# Lattice parameter c and volume per atom for a set of crystals of the WC type

Listed here are the lattice parameter c and volume per atom of 9 crystals of the WC type. All values were obtained from MACE-MPA-0 calculations run in MACE.

```
crystal	c (Å)	volume per atom (Å³)
LuZr	5.377	25.99
BN	2.194	5.76
CoW	4.212	13.31
FePt	4.329	14.19
TaCo	4.131	14.63
AlCu	4.058	13.50
HfCr	4.249	17.64
TiAu	4.587	17.27
GaSb	4.935	23.78
```

On the whole, volume per atom increases along with lattice parameter c: where the lattice parameter c is larger, the volume per atom is usually larger too. A counterexample is given by CoW and TaCo. Although CoW has the larger lattice parameter c (4.212 Å against 4.131 Å), a smaller volume per atom is obtained for it (13.31 Å³ against 14.63 Å³). The smallest volume per atom is obtained for BN (5.76 Å³) and the largest volume per atom for LuZr (25.99 Å³).